Below we give the lattice parameter b, lattice parameter a and band gap for 6 crystals of space group Fmm2 that contain nitrogen, as calculated with PBE in SIESTA.

```
crystal,b (Å),a (Å),band gap (eV)
AlGa3As2N2,7.34,7.246,0.000
Al3GaAs2N2,7.31,7.096,0.000
Ga2In2AsN3,7.35,7.165,0.000
K2Zr2Au2PN3,8.85,7.078,0.710
Rb2Zr2Au2PN3,9.04,7.105,0.862
Cs2Zr2Au2PN3,9.16,7.178,1.002
```

We find no clear trend linking the lattice parameter a to the lattice parameter b across these crystals. The largest lattice parameter a belongs to AlGa3As2N2 (7.246 Å) and the smallest lattice parameter a to K2Zr2Au2PN3 (7.078 Å).